Table of calculated distance to the site's neighbours and maximum gap near the Fermi level for carbon-doped crystals that contain germanium

For 8 carbon-doped crystals that contain germanium, the distance to the site's neighbours and maximum gap near the Fermi level were calculated with PBE using GPAW 26.7.0. The results are collected in the following table.

```
crystal   crystal structure                                                              defect  mean distance to neighbours (Å)  max. gap near the Fermi level (eV)
SiGe                   Imm2  C-doped, −1.2% biaxial strain in the (110) plane, cell of 32 atoms                           2.0181                                0.36
Si5Ge                 P-3m1                                           C-doped, cell of 36 atoms                           2.0113                                0.49
Si7Ge3                 Imm2                                           C-doped, cell of 30 atoms                           2.0111                                0.51
Si3Ge3N8               Imm2                                           C-doped, cell of 28 atoms                           1.9579                                1.29
Si2GeN4                 R3m                                           C-doped, cell of 28 atoms                           1.9483                                1.66
Ge3N4                 I-43d                                           C-doped, cell of 28 atoms                           1.9254                                0.82
Si5GeN8                  Pm                                           C-doped, cell of 42 atoms                           1.8367                                2.71
GeS                     R3m   C-doped, −3% biaxial strain in the (0001) plane, cell of 32 atoms                           1.7454                                0.69
```

There is a general tendency for the maximum gap near the Fermi level to be smaller in crystals with a larger distance to the site's neighbours. Not every pair follows the trend, however. C-doped Si2GeN4 has a larger distance to the site's neighbours than C-doped GeS, with 1.9483 Å compared with 1.7454 Å, but its maximum gap near the Fermi level of 1.66 eV is larger than the 0.69 eV of C-doped GeS. The maximum gap near the Fermi level ranges from 0.36 eV for C-doped SiGe to 2.71 eV for C-doped Si5GeN8. For the 4 crystals that contain nitrogen, the maximum gap near the Fermi level averages 1.62 eV. The corresponding figure for the other crystals is 0.51 eV.